## Crystals of three elements: mean nearest-neighbour distance and formation energy

Calculations with PBE+D3 in CP2K provided the mean nearest-neighbour distance and formation energy for the 11 crystals of three elements in the following table.

```
crystal          structure  mean nearest-neighbour distance (Å)  formation energy (eV/atom)
LaGaO3                R-3c                               2.0831                     -2.6853
Rb2SnBr6             Fm-3m                               2.9291                     -1.5248
CsSnI3    cubic perovskite                               3.3933                     -1.2760
Cd2As2O7              C2/m                               1.8112                     -1.1757
CuSn3O4               Pmm2                               2.1001                     -0.9763
Ca2InGe               Fmmm                               3.0568                     -0.5757
SbSeBr                Pnma                               2.7771                     -0.5388
Al2TeSe                R3m                               2.5605                     -0.5308
Zn4Te3Se             P-4m2                               2.5905                     -0.4858
In6Sb5As                Cm                               2.7940                     -0.1433
SrCdSi3               I4mm                               2.6774                     -0.0819
```

Between formation energy and mean nearest-neighbour distance, the table shows no evident trend.